Comparing point defects in crystals that contain silicon by density of states near the Fermi level, defect formation energy and maximum shift of a host atom

Here we collect 10 point defects in crystals that contain silicon and their density of states near the Fermi level, defect formation energy and maximum shift of a host atom. Every value was calculated with LDA, using GPAW.

```
crystal    crystal structure                                                                        defect  DOS within 0.4 eV of the Fermi level (states/eV per atom)  defect formation energy (eV)  max. shift of a host atom (Å)
Si2Ge5C                 P3m1  Ge-on-C antisite, −0.5% biaxial strain in the (0001) plane, cell of 32 atoms                                                      0.102                         -2.28                           0.34
Si3Ge2C                I-4m2                             Ge-on-Si antisite (next to 2 C), cell of 30 atoms                                                      0.134                          0.31                           0.10
ZnSiAsP                  R3m                                           As-on-Zn antisite, cell of 28 atoms                                                      0.176                          2.00                           0.25
Si4GeC                  Imm2                                                   C vacancy, cell of 29 atoms                                                      0.181                         -0.17                           0.32
Si2GeC                   R3m                                             Li interstitial, cell of 33 atoms                                                      0.238                          1.05                           0.10
CoSi2               fluorite                                           Si-on-Co antisite, cell of 24 atoms                                                      0.245                          0.71                           0.14
NiSi2               fluorite                                           Si-on-Ni antisite, cell of 24 atoms                                                      0.284                          1.80                           0.08
WMoSi3Ge                P4mm         W-on-Si antisite (next to 4 Ge, 4 Mo, 1 Si and 1 W), cell of 24 atoms                                                      0.318                          3.73                           0.03
NbW2MoSi8               P2/m                     Si vacancy (next to 2 Mo, 5 Si and 3 W), cell of 23 atoms                                                      0.376                          3.25                           0.14
Ta2Si                 I4/mcm                                                  Si vacancy, cell of 23 atoms                                                      0.674                          3.57                           0.08
```

On the whole, the defect formation energy and the density of states near the Fermi level go up together: a higher defect formation energy tends to come with a higher density of states near the Fermi level. The As-on-Zn antisite in ZnSiAsP and the Si-on-Co antisite in CoSi2 do not follow this. The defect formation energy of the As-on-Zn antisite in ZnSiAsP is higher (2.00 eV versus 0.71 eV), but its density of states near the Fermi level of 0.176 states/eV per atom is lower than the 0.245 states/eV per atom of the Si-on-Co antisite in CoSi2. Of all crystals in the table, the Si vacancy in Ta2Si has the highest density of states near the Fermi level (0.674 states/eV per atom) and the Ge-on-C antisite in Si2Ge5C the lowest density of states near the Fermi level (0.102 states/eV per atom). The mean density of states near the Fermi level is 0.164 states/eV per atom for the 4 crystals that contain carbon and 0.346 states/eV per atom for all other crystals in the table. Defects are treated as neutral throughout, and their energies are for atoms exchanged with the pure elements.